We use FLEUR to calculate, with PBE, the band gaps of 6 crystals of space group P-4m2. The table collects the results. All structures here are relaxed beforehand with LDA. The column of mean atomic mass needs no calculation. We read it off the formula.

```
crystal	mean atomic mass (u)	band gap (eV)
InAlSb2	96	0.695
CsGaCuAs2	83	0.000
RbGaCuAs2	74	0.000
ZrHfS4	66	0.763
Hf3SnO8	65	2.862
KGaCuAs2	64	0.000
```

Splitting the table, we find a mean band gap of 0.000 eV among the 3 crystals that contain gallium and 1.440 eV among the remaining ones. In this table, the band gap and the mean atomic mass show no clear relation. Keep in mind that calculations like these do not reveal whether the crystals can all be made. Some of them exist only on paper.